This table contains calculated values of the lattice parameter a, density, formation energy and band gap for 16 crystals of space group P3m1 that contain sulfur. The calculations were made with LDA in GPAW.

| crystal | a (Å) | density (g/cm³) | formation energy (eV/atom) | band gap (eV) |
|---|---|---|---|---|
| Ca2Zn2SeS3 | 4.057 | 3.289 | -1.29 | 1.4 |
| Mg2Zn2SeS3 | 3.897 | 3.520 | -1.14 | 1.8 |
| MgCdS2 | 4.027 | 3.653 | -1.11 | 1.9 |
| MgZn3S4 | 3.782 | 3.754 | -1.05 | 2.3 |
| MgCd2S3 | 4.033 | 4.137 | -0.97 | 1.5 |
| MgZnCd2S4 | 3.946 | 4.197 | -0.93 | 1.6 |
| MgBeHgS3 | 3.812 | 4.576 | -0.88 | 1.3 |
| Zn3CdS4 | 3.804 | 4.599 | -0.83 | 1.5 |
| Cu8SeS7 | 3.587 | 5.039 | -0.27 | 0.0 |
| TaSn4SeS9 | 3.573 | 5.367 | -0.60 | 0.0 |
| In4TeSe2S | 4.006 | 5.716 | -0.44 | 0.3 |
| Sn3TeSeS | 4.206 | 6.318 | -0.40 | 0.0 |
| CdHgS2 | 4.095 | 6.464 | -0.48 | 0.2 |
| Mo2TeSeS2 | 3.231 | 6.733 | -0.77 | 0.3 |
| Hg8Te2Se3S3 | 4.284 | 8.138 | -0.20 | 0.0 |
| Re2TeSeS2 | 3.231 | 9.451 | -0.21 | 0.0 |

Sorting by the lattice parameter a does not bring the density into any recognisable order. For Ca2Zn2SeS3 and CdHgS2, the lattice parameter a is almost the same (4.057 Å, 4.095 Å), whereas the density is clearly different (3.289 g/cm³, 6.464 g/cm³). With LDA, band gaps are usually obtained smaller than those measured. Whether all of these crystals can be made is not shown by calculations of this kind. Some of them exist only on paper.